I've put the Fermi velocity and density of states near the Fermi level of 12 crystals of space group P4/mmm that contain nitrogen into the table below. The figures come from PBEsol calculations run in SIESTA. Just to be clear, the mean atomic masses are not computed results but are simply derived from the formulae.

```
crystal  mean Fermi velocity (×10⁵ m/s)  DOS within 0.2 eV of the Fermi level (states/eV per atom)  mean atomic mass (u)
HfNbN2                             8.92                                                       0.41                  74.9
TaNbN2                             8.89                                                       0.39                  75.5
Nb2CN                              8.39                                                       0.41                  53.0
Zr2CN                              8.12                                                       0.25                  52.1
TiWCN                              7.12                                                       0.45                  64.4
NbCrN2                             5.86                                                       0.46                  43.2
NbMoN2                             5.70                                                       0.60                  54.2
ZrVN2                              4.16                                                       0.72                  42.5
HfCrCN                             4.09                                                       0.44                  64.1
ZrCrCN                             4.07                                                       0.45                  42.3
CrMoN2                             3.75                                                       0.74                  44.0
VCrCN                              2.98                                                       0.84                  32.2
```

The density of states near the Fermi level is highest for VCrCN, at 0.84 states/eV per atom, and lowest for Zr2CN, at 0.25 states/eV per atom. Broadly, the higher the density of states near the Fermi level, the lower the Fermi velocity, though the rule is not strict. NbCrN2 has a higher density of states near the Fermi level than HfCrCN (0.46 states/eV per atom against 0.44 states/eV per atom), but its Fermi velocity, 5.86 ×10⁵ m/s, is higher than that of HfCrCN, 4.09 ×10⁵ m/s.